We calculated the densities of states near the Fermi level of 16 crystals that contain niobium with SCAN in VASP. The table reports the results. The crystal structures had been relaxed beforehand with a different method, PBEsol. The column of mean atomic masses is taken from the formulas rather than computed.

| crystal | structure | mean atomic mass (u) | DOS within 0.2 eV of the Fermi level (states/eV per atom) |
|---|---|---|---|
| Ta3Nb2N5 | Cm | 79.9 | 0.04 |
| TaNbN2 | Pmm2 | 75.5 | 0.05 |
| Ba2NbPbO6 | P4/mmm | 67.1 | 0.08 |
| Ta3Nb2P5 | Cm | 88.4 | 0.15 |
| Zr2HfNb2C2N3 | Imm2 | 61.3 | 0.30 |
| CaNb2PbO6 | P4/mmm | 52.9 | 0.33 |
| CaNb2PbO6 | Amm2 | 52.9 | 0.33 |
| NbAlSe2O2 | Cmmm | 51.6 | 0.34 |
| NbVO4 | Cmmm | 34.6 | 0.38 |
| NbAlIr2 | P4/mmm | 126.1 | 0.43 |
| NbSO | Pmn2_1 | 47.0 | 0.44 |
| Ti3NbGe4 | Pmmm | 65.9 | 0.50 |
| TiNbO4 | Cmmm | 34.1 | 0.54 |
| Nb3C2 | P6_3/mmc | 60.5 | 0.60 |
| NbNi3 | Pmmn | 67.2 | 0.61 |
| Ti2TaNbW4 | P2/m | 138.1 | 1.08 |

Within this set, knowing the density of states near the Fermi level of a crystal says little about its mean atomic mass. The density of states near the Fermi level ranges from 0.04 states/eV per atom for Ta3Nb2N5 to 1.08 states/eV per atom for Ti2TaNbW4. A mean density of states near the Fermi level of 0.71 states/eV per atom holds for the 3 crystals that contain titanium. The rest have a mean of 0.31 states/eV per atom.